# Point defects in crystals that contain indium: outward shift of the neighbours and maximum shift of a host atom

The following table gives calculated outward shift of the neighbours and maximum shift of a host atom for 8 point defects in crystals that contain indium. The calculations used PET-OMat-S and were carried out with UPET 0.3.1.

```
crystal      crystal structure                                                                                defect  mean outward shift of neighbours (Å)  max. shift of a host atom (Å)
AlIn4Sb5                   R3m                                            In vacancy (site 1 of 4), cell of 29 atoms                                 -0.37                            0.4
AlGaIn3Sb5                 R3m                                     Ga-on-Sb antisite (site 4 of 5), cell of 40 atoms                                 -0.17                            0.2
GaIn5N6                   P3m1                                             N vacancy (site 2 of 6), cell of 35 atoms                                 -0.07                            0.1
YSc2In3N6                   Cm                                            In vacancy (site 2 of 3), cell of 23 atoms                                  0.11                            0.1
MgGa3InCdO8                R3m                                                   In-on-Ga antisite, cell of 28 atoms                                  0.12                            0.1
InAlSb2                 Pmn2_1                                                   In-on-Al antisite, cell of 32 atoms                                  0.13                            0.1
YAlIn2N4                  P3m1  In vacancy (site 2 of 2), +1.5% biaxial strain in the (0001) plane, cell of 31 atoms                                  0.28                            0.4
GaInAsN                    R3m                                                          In vacancy, cell of 27 atoms                                  0.39                            0.4
```

In this table, the maximum shift of a host atom and the outward shift of the neighbours show no clear relation. Within the table, the outward shift of the neighbours is largest for the In vacancy in GaInAsN, at 0.39 Å, and smallest for the In vacancy in AlIn4Sb5, at -0.37 Å.